# Table of minimum direct gaps, crystals that contain sodium

Set: 13 crystals that contain sodium. Quantities: minimum direct gaps. Source: HSE06 calculations in VASP. Geometry relaxation was done separately, using r2SCAN. The mean atomic mass was not computed in these runs. It is set by the composition.

| crystal | minimum direct gap (eV) | mean atomic mass (u) |
|---|---|---|
| NaSrSb (half-Heusler) | 2.229 | 77 |
| NaTl2RhF6 (Fm-3m) | 3.976 | 65 |
| NaAuO2 (C2/m) | 3.332 | 63 |
| NaTi2BiO6 (C2/m) | 4.122 | 42 |
| NaTi2BiO6 (P4mm) | 4.086 | 42 |
| NaTi2BiO6 (P4/mmm) | 3.770 | 42 |
| Na3SbS4 (I-43m) | 3.166 | 40 |
| Na3AsS4 (I-42m) | 3.595 | 34 |
| NaNbO3 (R-3) | 5.674 | 33 |
| NaBrO3 (R3m) | 4.862 | 30 |
| Na3InF6 (P2_1/c) | 7.546 | 30 |
| NaBO2 (P2_1/c) | 6.107 | 16 |
| NaH (rock salt) | 5.832 | 12 |

The minimum direct gap is largest for Na3InF6 and smallest for NaSrSb. The two values are 7.546 eV and 2.229 eV. A larger minimum direct gap usually goes with a lower mean atomic mass in this table. Compare NaTl2RhF6 and Na3SbS4. NaTl2RhF6 has the larger minimum direct gap, 3.976 eV against 3.166 eV. Its mean atomic mass, 65 u, is still higher than the 40 u of Na3SbS4. Likewise, NaTi2BiO6 (C2/m) does not follow the tendency when set against Na3AsS4. Its minimum direct gap is 4.122 eV, while Na3AsS4 has 3.595 eV. So NaTi2BiO6 (C2/m) has the larger minimum direct gap. Its mean atomic mass of 42 u is still higher than the 34 u of Na3AsS4.